Listed below are the defect formation energy and maximum shift of a host atom of 9 cadmium vacancies, as calculated using SevenNet-l3i5+D3(BJ) and the SevenNet code.

| crystal | crystal structure | defect | defect formation energy (eV) | max. shift of a host atom (Å) |
|---|---|---|---|---|
| Cd2SnO4 | Pbam | Cd vacancy, cell of 27 atoms | 4.4 | 0.619 |
| Cd2TeSe | P-4m2 | Cd vacancy, cell of 31 atoms | 1.6 | 0.454 |
| ZnCd2TeSe2 | Cm | Cd vacancy (site 4 of 4), cell of 35 atoms | 1.8 | 0.419 |
| Cd2PbTe2Se | Cm | Cd vacancy (site 4 of 4), cell of 35 atoms | 1.1 | 0.325 |
| Cd3SeS2 | P3m1 | Cd vacancy (next to 3 S and 1 Se), cell of 23 atoms | 3.2 | 0.325 |
| Zn2CdS3 | R3 | Cd vacancy (site 2 of 2), cell of 23 atoms | 3.6 | 0.263 |
| Cd6Se5S | R3 | Cd vacancy (site 4 of 4), cell of 23 atoms | 2.9 | 0.262 |
| Zn3CdO4 | P3m1 | Cd vacancy, cell of 31 atoms | 4.3 | 0.239 |
| Lu4CdNi | F-43m | Cd vacancy, cell of 23 atoms | 1.6 | 0.027 |

The defect formation energy and the maximum shift of a host atom appear to be unrelated in this table. Of all entries, the Cd vacancy in Cd2SnO4 shows the highest defect formation energy, 4.4 eV, and the Cd vacancy in Cd2PbTe2Se the lowest, 1.1 eV. The defects considered are in the neutral charge state. Their energies are given for atoms exchanged with the pure elements.